**Calculated density, volume per atom and band gap: crystals of three elements**

For 10 crystals of three elements, we calculated the density, volume per atom and band gap with MS2, using VASP 6.6.1. The results are collected in the table.

```
crystal     structure  density (g/cm³)  volume per atom (Å³)  band gap (eV)
YAlO3            R-3c              5.4                  10.1           5.46
MgSiO3           Imm2              3.9                   8.6           5.14
HfTiO4        P-42_1m              7.0                  11.4           2.68
PbSb2O6         P-31m              6.9                  14.6           2.13
TiGeO3           P4mm              4.6                  12.2           1.76
ZrPdSn   half-Heusler              8.3                  21.1           0.47
Li2MgIn       Heusler              3.5                  18.4           0.00
CoCuSn2         P-3m1              8.7                  17.1           0.00
ZrTiSi4          F222              4.6                  15.3           0.00
NiAg2Sn       Heusler             10.1                  16.2           0.00
```

Crystals with a larger band gap tend to have a smaller volume per atom. One exception is ZrPdSn, whose band gap of 0.47 eV is larger than the 0.00 eV of ZrTiSi4, whilst its volume per atom, 21.1 Å³, is larger than 15.3 Å³. The 5 crystals that contain oxygen have a mean band gap of 3.43 eV, the others one of 0.09 eV.